# Formation energy and volume per atom calculated for crystals that contain iridium

The table below lists the formation energy and volume per atom of 13 crystals that contain iridium, all calculated with MACE-MPA-0 in MACE 0.3.16.

```
crystal,formation energy (eV/atom),volume per atom (Å³)
ThIr2 (cubic Laves),-0.82,19.1
CoIrSiGe (Pmn2_1),-0.45,14.0
Co3Ir (Imm2),0.02,12.0
NiIrRu2 (P3m1),0.05,13.4
PtIrO4 (Pmmm),-0.78,11.2
MnIrSi (Pnma),-0.56,14.0
Sr3LiIrO6 (R-3c),-2.28,14.1
CeIr2P2 (P4/nmm),-1.04,16.7
IrRu (R-3m),0.00,14.2
Rb4AuIrC4 (P-3m1),0.03,27.0
PtIr9 (P-6m2),0.08,14.6
TiAlIr (I4mm),-0.75,15.1
IrGe (Pnma),-0.33,15.9
```

In this table, the formation energy and the volume per atom showed no clear relation. PtIr9 gave the highest formation energy of all the crystals listed (0.08 eV/atom), and Sr3LiIrO6 gave the lowest formation energy (−2.28 eV/atom).